Table of volume per atom and maximum atomic spin moment for crystals that contain aluminium

For 8 crystals that contain aluminium, the table gives the volume per atom and maximum atomic spin moment as calculated with PBE in VASP.

```
crystal                 volume per atom (Å³)  max. spin moment of an atom (μB)
Y10Al3Fe (P6_3/mmc)                     26.9                              0.00
Ca3MnAl9Si5 (P-62m)                     18.2                              0.00
Al7Co2Cu3Ru2 (P4mm)                     13.0                              0.30
Cr4Al13Si4 (F-43m)                      15.4                              0.35
YTiAl2O6 (P-3m1)                        11.1                              0.87
HfAl8Fe4 (I4/mmm)                       14.0                              1.32
Ca3Al2FeSi3 (P6_3/mmc)                  21.6                              1.75
PrYAl4 (F-43m)                          20.9                              2.03
```

Sorting by maximum atomic spin moment does not bring the volume per atom into any recognisable order for this set. PBE usually gives volumes slightly larger than measured, and so densities slightly too low.